# Barium-doped crystals that contain oxygen: distance to the site's neighbours, change in volume per atom and gap between filled and empty levels

The table below lists the distance to the site's neighbours, change in volume per atom and gap between filled and empty levels of 7 barium-doped crystals that contain oxygen, all calculated with PBEsol in Quantum ESPRESSO.

| crystal | crystal structure | defect | mean distance to neighbours (Å) | change in volume (%) | gap between filled and empty levels (eV) |
|---|---|---|---|---|---|
| Y2TaNbO8 | C2 | Ba-doped, cell of 24 atoms | 2.588 | 6.214 | 0.000 |
| La2TiZnO6 | R-3 | Ba-doped, cell of 30 atoms | 2.638 | 0.698 | 0.000 |
| NaLiNb2O6 | R3 | Ba-doped, cell of 40 atoms | 2.648 | 4.536 | 0.000 |
| Sr3Sc2O6 | I4/mmm | Ba-doped, cell of 33 atoms | 2.699 | 1.872 | 2.373 |
| LaCrO3 | R-3c | Ba-doped, cell of 40 atoms | 2.746 | 0.163 | 0.000 |
| SrZrO3 | Pnma | Ba-doped, cell of 40 atoms | 2.791 | 0.998 | 3.676 |
| SrTiO3 | cubic perovskite | Ba-doped, cell of 40 atoms | 2.797 | 0.861 | 1.840 |

Looking down the columns, crystals with a larger distance to the site's neighbours usually also show a larger gap between filled and empty levels. Compare Ba-doped LaCrO3 with Ba-doped Sr3Sc2O6. Although Ba-doped LaCrO3 has the larger distance to the site's neighbours, 2.746 Å against 2.699 Å, its gap between filled and empty levels of 0.000 eV is smaller than that of Ba-doped Sr3Sc2O6, 2.373 eV. Compare Ba-doped SrZrO3 and Ba-doped SrTiO3. Their distance to the site's neighbours is almost equal, 2.791 Å and 2.797 Å, while the gap between filled and empty levels is 3.676 eV for Ba-doped SrZrO3 and 1.840 eV for Ba-doped SrTiO3.